## Calculated volume per atom, band gap on the k-point mesh, maximum atomic spin moment and formation energy of crystals of space group I422

We ran PBE+U calculations in VASP on 10 crystals of space group I422 and collected their volume per atom, band gap on the k-point mesh, maximum atomic spin moment and formation energy in the table below. Zero stands for any gap under 0.1 eV.

```
crystal      volume per atom (Å³)  gap on the k-point mesh (eV)  max. spin moment of an atom (μB)  formation energy (eV/atom)
Gd10NiSb5                    27.9                          0.00                              7.23                      -0.779
Gd8Hf2CuSb5                  26.2                          0.00                              7.14                      -0.702
MgCo2F8                      16.4                          2.15                              3.19                      -2.491
BaFe2F8                      16.3                          2.84                              4.40                      -2.918
CaFe2F8                      13.6                          2.89                              4.41                      -2.919
MgMn2F8                      12.5                          3.09                              3.85                      -2.957
CaMn2F8                      14.3                          3.30                              3.84                      -3.134
SrMn2F8                      15.7                          3.41                              3.84                      -3.144
LiYCo2F8                     12.0                          3.73                              2.80                      -3.138
NaLaMn2F8                    14.2                          4.16                              4.68                      -3.450
```

If you sort by formation energy, you will see the band gap on the k-point mesh fall as the formation energy rises for most of the crystals, though not for every one. Take LiYCo2F8 (formation energy -3.138 eV/atom, band gap on the k-point mesh 3.73 eV) and SrMn2F8 (formation energy -3.144 eV/atom, band gap on the k-point mesh 3.41 eV). The first has the higher formation energy, but its band gap on the k-point mesh is larger, which goes against the trend.